**Calculated lattice parameter a and elastic constant C44 for crystals of space group P3m1 that contain selenium**

For 18 crystals of space group P3m1 that contain selenium, the lattice parameter a and elastic constant C44 were calculated at the PBE level using the unnamed plane-wave code. The results are collected in the following table. The mean atomic mass column is derived from the formula of each crystal, not calculated.

```json
[
  {"crystal": "MgHgTeSe", "a (Å)": 4.490, "C44 (GPa)": 10.91, "mean atomic mass (u)": 107.87},
  {"crystal": "MgZnSeS", "a (Å)": 4.033, "C44 (GPa)": 18.12, "mean atomic mass (u)": 50.18},
  {"crystal": "CdHg2Te2Se", "a (Å)": 4.602, "C44 (GPa)": 11.51, "mean atomic mass (u)": 141.29},
  {"crystal": "LiYTeSe", "a (Å)": 4.160, "C44 (GPa)": 2.53, "mean atomic mass (u)": 75.60},
  {"crystal": "Zn6TeSe5", "a (Å)": 4.102, "C44 (GPa)": 21.43, "mean atomic mass (u)": 76.23},
  {"crystal": "Zn3HgSe2S2", "a (Å)": 4.019, "C44 (GPa)": 20.23, "mean atomic mass (u)": 77.35},
  {"crystal": "Hg6TeSe5", "a (Å)": 4.471, "C44 (GPa)": 11.12, "mean atomic mass (u)": 143.83},
  {"crystal": "Zn3Te2Se", "a (Å)": 4.272, "C44 (GPa)": 20.70, "mean atomic mass (u)": 88.39},
  {"crystal": "Be3Cd3Se5S", "a (Å)": 3.949, "C44 (GPa)": 18.19, "mean atomic mass (u)": 65.93},
  {"crystal": "Be3HgSeS3", "a (Å)": 3.646, "C44 (GPa)": 36.61, "mean atomic mass (u)": 50.35},
  {"crystal": "Cd6TeSe5", "a (Å)": 4.432, "C44 (GPa)": 12.11, "mean atomic mass (u)": 99.74},
  {"crystal": "Zn3Cd3Se5S", "a (Å)": 4.174, "C44 (GPa)": 16.24, "mean atomic mass (u)": 80.02},
  {"crystal": "CdSn2Te2Se", "a (Å)": 4.397, "C44 (GPa)": 16.74, "mean atomic mass (u)": 114.00},
  {"crystal": "Mg3HgSeS3", "a (Å)": 4.138, "C44 (GPa)": 14.83, "mean atomic mass (u)": 56.08},
  {"crystal": "Cd3HgSeS3", "a (Å)": 4.250, "C44 (GPa)": 13.75, "mean atomic mass (u)": 89.12},
  {"crystal": "ZnHgTeSe", "a (Å)": 4.364, "C44 (GPa)": 14.44, "mean atomic mass (u)": 118.14},
  {"crystal": "MgZn2Se3", "a (Å)": 4.111, "C44 (GPa)": 18.29, "mean atomic mass (u)": 65.33},
  {"crystal": "Mg6TeSe5", "a (Å)": 4.315, "C44 (GPa)": 13.54, "mean atomic mass (u)": 55.69}
]
```

A larger lattice parameter a mostly goes with a lower elastic constant C44 in this table. An exception: CdSn2Te2Se has a larger lattice parameter a than LiYTeSe (4.397 Å and 4.160 Å), but the elastic constant C44 of CdSn2Te2Se, 16.74 GPa, is higher than that of LiYTeSe, 2.53 GPa. LiYTeSe and Zn3Cd3Se5S have nearly the same lattice parameter a, 4.160 Å and 4.174 Å, but clearly different elastic constants C44: 2.53 GPa and 16.24 GPa.